This table holds surface energy and mean nearest-neighbour distance for 16 films with (100) faces. The values come from PET-MAD-S 1.6 calculations run in UPET.

```
crystal,crystal structure,film,surface energy (J/m²),mean nearest-neighbour distance (Å)
Cu3Si(100),I4/mmm,5.4 Å,1.55,2.468
LiSc2Ga2(100),P4/mbm,10.3 Å,1.45,2.683
TaWN2(100),Imm2,4.4 Å,2.60,2.101
LaPd2Sb2(100),P4/nmm,7.1 Å,0.82,2.761
ZrTaCu(100),I4mm,4.3 Å,2.14,2.640
W2Mo3(100),C2/m,19.2 Å,3.28,2.660
TiW2(100),Fmmm,4.7 Å,3.52,2.647
Zr2Ti2NbN5(100),C2/m,9.1 Å,2.79,2.078
Cu2AgSn(100),Pmmn,6.6 Å,0.91,2.648
AlGaS3(100),C2/m,7.6 Å,0.20,2.288
TaWSi4(100),C2/m,16.0 Å,2.04,2.572
SnPb2Se3(100),Immm,4.3 Å,0.20,2.778
LaAl2BiO6(100),I-42m,8.1 Å,1.43,1.959
LiAgF2(100),Pmn2_1,7.8 Å,0.44,1.939
Ni4SiGe(100),Pmn2_1,3.7 Å,1.94,2.347
CuSe2(100),Pnnm,12.7 Å,0.42,2.383
```

We see no clear relation between the mean nearest-neighbour distance and the surface energy here.